For 6 crystals that contain silicon I computed the shear modulus, transverse speed of sound and elastic constant C11 with PBE in CP2K. The table gives the results. I list the mean atomic mass for reference. It comes from the formula, not from the calculations.

\begin{tabular}{lrrrr}
\hline
crystal & mean atomic mass (u) & shear modulus (GPa) & transverse speed of sound (km/s) & C11 (GPa) \\
\hline
SnSiO4 (I-4m2) & 35 & 66.98 & 3.6 & 242.6 \\
Nb3Si (Pm-3n) & 77 & 76.49 & 3.2 & 312.9 \\
SrSi2 (CdI2 type) & 48 & 35.78 & 3.3 & 124.8 \\
ZrSiSe (P4/nmm) & 66 & 53.82 & 3.0 & 225.7 \\
SiC (R-3m) & 20 & 166.51 & 7.4 & 464.0 \\
SiGeO4 (I-4m2) & 27 & 104.99 & 4.8 & 338.0 \\
\hline
\end{tabular}

The shear modulus ranges from 35.78 GPa for SrSi2 to 166.51 GPa for SiC. I find the same order of crystals whether I sort by elastic constant C11 or by shear modulus.